Below you will find 9 crystals of space group Cmmm. Their minimum direct gap and effective electron mass were computed with mBJ in VASP 6.6.1. Before running these calculations, we relaxed all structures with r2SCAN.

| crystal | minimum direct gap (eV) | electron mass (mₑ) |
|---|---|---|
| SiGeO4 | 4.902 | 0.397 |
| TaInO4 | 4.051 | 0.959 |
| HfSn2Pb3O9 | 3.770 | 0.385 |
| HfGeO4 | 3.515 | 0.434 |
| LuNbO4 | 3.202 | 1.074 |
| NbInO4 | 3.094 | 0.990 |
| InPO4 | 3.017 | 0.330 |
| VInO4 | 1.601 | 1.169 |
| Sr3HfPb2O9 | 1.466 | 0.248 |

The largest effective electron mass in the table belongs to VInO4 (1.169 mₑ). The smallest effective electron mass belongs to Sr3HfPb2O9 (0.248 mₑ). Knowing the effective electron mass of one of these crystals tells you little about its minimum direct gap. The mean effective electron mass is 0.356 mₑ for the 3 crystals that contain hafnium and 0.820 mₑ for all others. The series VInO4 1.169 mₑ, NbInO4 0.990 mₑ, TaInO4 0.959 mₑ shows a steady drop in effective electron mass as one element moves down its group.